Calculated bulk modulus and Debye temperature for 7 crystals of three elements. Method optPBE-vdW, program VASP 6.6.1.

| crystal | bulk modulus (GPa) | elastic Debye temperature (K) |
|---|---|---|
| AlAuTe2 (I-42d) | 47.6 | 175 |
| ZnBeTe2 (P3m1) | 47.8 | 256 |
| CaPb3F8 (Pm-3m) | 70.8 | 254 |
| Ca3PbF8 (Pm-3m) | 77.2 | 367 |
| InNi2Au (P4/mmm) | 136.6 | 288 |
| Mg2TaN3 (C2/m) | 187.6 | 659 |
| TiVN2 (P4/mmm) | 288.9 | 857 |

The highest bulk modulus belongs to TiVN2 (288.9 GPa) and the lowest to AlAuTe2 (47.6 GPa). Crystals with a higher bulk modulus mostly have a higher Debye temperature as well. Exception: CaPb3F8 has the higher bulk modulus (70.8 GPa vs 47.8 GPa for ZnBeTe2), but its Debye temperature is lower (254 K vs 256 K).